For 7 single layers, the in-plane Young's modulus, mean nearest-neighbour distance and band gap were determined by calculation. The method was LDA and the code was VASP.

| crystal | in-plane Young's modulus (N/m) | mean nearest-neighbour distance (Å) | band gap (eV) |
|---|---|---|---|
| ZrSnSe4 | 48 | 2.6696 | 0.00 |
| PtSeS | 74 | 2.4163 | 1.50 |
| GeBi2Te3S | 84 | 2.8935 | 0.30 |
| TaSe2 | 92 | 2.5734 | 0.00 |
| NbS2 | 95 | 2.4598 | 0.00 |
| GaN | 116 | 1.8231 | 2.44 |
| ZrO2 | 161 | 2.0945 | 4.48 |

On the whole, the data show an inverse tendency, with a smaller band gap mostly found alongside a larger mean nearest-neighbour distance. GeBi2Te3S and TaSe2 run counter to this tendency. The mean nearest-neighbour distance of GeBi2Te3S (2.8935 Å) exceeds that of TaSe2 (2.5734 Å), whereas the band gap of GeBi2Te3S (0.30 eV) is larger than that of TaSe2 (0.00 eV).